For 9 crystals that contain lutetium, the band gap and effective electron mass below were calculated with mBJ using VASP 6.6.1. Geometries come from a prior relaxation with PBE. The mean atomic mass is not calculated but follows from the formula. Calculations of this kind do not show whether all of these crystals can be made. Some exist only on paper.

| crystal | band gap (eV) | mean atomic mass (u) | electron mass (mₑ) |
|---|---|---|---|
| Lu2O3 (C2/m) | 6.5 | 79.6 | 1.3 |
| Lu2AlGa2N5 (I4mm) | 2.0 | 58.6 | 0.4 |
| LuTa2AlO8 (P2) | 4.9 | 57.7 | 2.2 |
| LaLuMgO4 (I4mm) | 4.3 | 57.5 | 1.7 |
| LuScO3 (C2/m) | 5.1 | 53.6 | 1.7 |
| LuScTaNbO8 (P2) | 4.4 | 51.8 | 3.0 |
| LuBe2N2Cl (P-6m2) | 2.1 | 42.7 | 1.1 |
| LuScSi2O7 (C2) | 6.0 | 35.3 | 5.4 |
| LuAl3O6 (R3) | 6.6 | 35.2 | 0.4 |

The effective electron mass shows no clear dependence on the band gap in these data. The 3 crystals that contain scandium have a mean effective electron mass of 3.4 mₑ, the others one of 1.2 mₑ.